Table of mean nearest-neighbour distance and phonon-limited resistivity at 300 K for crystals of three elements

Below are 9 crystals of three elements. The mean nearest-neighbour distance and phonon-limited resistivity at 300 K in the table come from r2SCAN calculations run in the unnamed plane-wave code.

```
crystal              mean nearest-neighbour distance (Å)  resistivity from phonons at 300 K (μΩ cm)
Ta2Al3Ir (P6_3/mmc)                                 2.63                                       45.3
Ta2WN3 (Amm2)                                       2.21                                       43.2
ZrNb3N4 (Pmm2)                                      2.21                                       32.5
In2Ni3S2 (R-3m)                                     2.31                                       25.0
HfTi3N4 (Pmmm)                                      2.13                                       24.8
TiCu4Pt (F-43m)                                     2.51                                       24.2
TaSiC2 (R-3m)                                       2.10                                       20.4
NiAuSn2 (P-3m1)                                     2.64                                       10.7
NbAl5Co4 (P4/mmm)                                   2.49                                       10.7
```

The 3 crystals that contain tantalum have a mean phonon-limited resistivity at 300 K of 36.3 μΩ cm, against 21.3 μΩ cm for the rest. The mean nearest-neighbour distance does not follow the phonon-limited resistivity at 300 K in any clear way across these crystals.